Calculated formation energy, elastic constant C13 and density of crystals of space group P3m1

Here we collect 11 crystals of space group P3m1 together with their formation energy, elastic constant C13 and density. Every value was calculated with AM05, using SIESTA.

| crystal | formation energy (eV/atom) | C13 (GPa) | density (g/cm³) |
|---|---|---|---|
| GaIn2Sb3 | -0.1065 | 23 | 5.510 |
| Rb2Au6P2IBr | -0.2092 | 8 | 7.376 |
| RbAu3PBr | -0.2261 | 11 | 7.666 |
| AlGaSbAs | -0.2309 | 27 | 4.672 |
| CdCuS2 | -0.2492 | 53 | 4.792 |
| AlGaInAs3 | -0.3069 | 33 | 4.841 |
| WMoN2 | -0.3458 | 257 | 11.037 |
| Zn2HgS3 | -0.4908 | 44 | 5.422 |
| TiHgN2 | -0.5152 | 90 | 8.113 |
| ZnSiN2 | -0.7286 | 82 | 4.819 |
| MgZnO2 | -2.0143 | 99 | 4.195 |

The elastic constant C13 is highest for WMoN2, at 257 GPa, and lowest for Rb2Au6P2IBr, at 8 GPa. In most of the table, the elastic constant C13 falls as the formation energy rises, so that a higher formation energy tends to come with a lower elastic constant C13. One exception: WMoN2 has a higher formation energy than ZnSiN2 (-0.3458 eV/atom against -0.7286 eV/atom), while its elastic constant C13 is higher (257 GPa against 82 GPa). If we take the 3 crystals that contain nitrogen, their elastic constant C13 averages 143 GPa. For the rest of the table the average is 37 GPa.